## Crystals of space group Pm that contain carbon, with density and mean nearest-neighbour distance

Given below are density and mean nearest-neighbour distance of 8 crystals of space group Pm that contain carbon, as calculated with PET-OMAD-S using UPET. The mean atomic mass is not a calculated result. It follows from the formula.

```
crystal,density (g/cm³),mean nearest-neighbour distance (Å),mean atomic mass (u)
Si12GeC3,2.88,2.106,28
Si3Ge4C,4.36,2.181,48
Si3Sn4C,5.55,2.288,71
Sn3C,6.26,2.327,92
TiTaNbCN2,9.02,2.088,60
Ta2NbPC2,10.29,2.187,85
Ta4Ge3C,12.51,2.337,119
TaNbW2C2N2,13.72,2.194,87
```

A tendency is seen: as the density rises, the mean atomic mass mostly rises with it. The trend is not followed by Ta2NbPC2 and Sn3C. The density of Ta2NbPC2 is higher (10.29 g/cm³, against 6.26 g/cm³ for Sn3C), while the mean atomic mass of Ta2NbPC2, at 85 u, is lower than the 92 u of Sn3C. Although the atoms of Sn3C are heavier than those of Ta2NbPC2, Sn3C is the less dense. The reason is the volume per atom: 24.4 Å³ against 13.7 Å³. Density being mass over volume per atom, the larger volume outweighs the heavier atoms.